### The mean nearest-neighbour distance, formation energy, density and density of states near the Fermi level of crystals of three elements as calculated

Listed here are the mean nearest-neighbour distance, formation energy, density and density of states near the Fermi level of 7 crystals of three elements, each value calculated with PBEsol+SOC in the unnamed code.

| crystal | mean nearest-neighbour distance (Å) | formation energy (eV/atom) | density (g/cm³) | DOS within 0.2 eV of the Fermi level (states/eV per atom) |
|---|---|---|---|---|
| Ti3CN2 (P-3m1) | 2.1085 | -1.6130 | 5.355 | 0.4 |
| Hf3CN2 (P-3m1) | 2.2519 | -1.6222 | 13.633 | 0.3 |
| Zr3CN2 (P-3m1) | 2.2829 | -1.6271 | 7.161 | 0.3 |
| CuSbSe2 (R-3m) | 2.6799 | -0.1190 | 6.938 | 0.2 |
| MgCuBi (half-Heusler) | 2.7480 | -0.1069 | 7.714 | 0.2 |
| CuSbTe2 (R-3m) | 2.8399 | -0.0061 | 7.439 | 0.4 |
| MgHgBi (half-Heusler) | 3.0055 | -0.0612 | 8.619 | 0.7 |

No crystal here has a mean nearest-neighbour distance above that of MgHgBi (3.0055 Å) or below that of Ti3CN2 (2.1085 Å). I find that a higher formation energy usually goes with a larger mean nearest-neighbour distance here. One deviation concerns Ti3CN2 and Zr3CN2: with -1.6130 eV/atom against -1.6271 eV/atom, Ti3CN2 has the higher formation energy, yet its mean nearest-neighbour distance, 2.1085 Å, is smaller than the 2.2829 Å of Zr3CN2. In the series Ti3CN2 2.1085 Å, Zr3CN2 2.2829 Å, Hf3CN2 2.2519 Å, only one element changes, but the mean nearest-neighbour distance neither rises nor falls all the way.